The table below lists the calculated density of states near the Fermi level and work function of 15 films that contain carbon. All values were obtained with RPBE in SIESTA 5.4.2. All structures entered the calculations already relaxed, the relaxation having been done with PBE.

\begin{tabular}{lrrrr}
\hline
crystal & crystal structure & film & DOS within 0.2 eV of the Fermi level (states/eV per atom) & work function (eV) \\
\hline
Ge5C(100) & Imm2 & 5.7 Å & 0.4 & 4.6 \\
Ta6CN5(010) & Amm2 & 9.1 Å & 0.5 & 4.3 \\
Ta3CN2(010) & Amm2 & 4.6 Å & 1.1 & 3.9 \\
Ta2NbC3(001) & Immm & 19.0 Å & 0.4 & 3.7 \\
YNi2B2C(100) & I4/mmm & 5.3 Å & 0.5 & 3.6 \\
HfC(001) & – & 9 Å, Hf at the surface & 0.1 & 3.5 \\
HfNbC2(001) & – & 9 Å, Nb at the surface & 0.2 & 3.5 \\
Ti2Mo2CN(100) & I-4m2 & 6.4 Å & 0.8 & 3.4 \\
ZrTi2C3(10-10) & P-3m1 & 11.0 Å & 0.5 & 3.3 \\
ZrHfC2(001) & – & 9 Å, Zr at the surface & 0.2 & 3.3 \\
CaAl2C2(110) & P2/m & 7.5 Å & 0.3 & 3.2 \\
Nb2CN(100) & C2/m & 6.7 Å & 0.5 & 2.9 \\
Ti4CS(100) & I-4m2 & 6.7 Å & 0.8 & 2.9 \\
TiMoC(11-20) & P3m1 & 7.5 Å & 0.8 & 2.9 \\
Zr2CN(010) & C2/m & 4.9 Å & 0.4 & 2.5 \\
\hline
\end{tabular}

Among these crystals, Ge5C(100) has the largest work function, at 4.6 eV, and Zr2CN(010) the smallest, at 2.5 eV. Within this set, work function and density of states near the Fermi level vary without an evident link.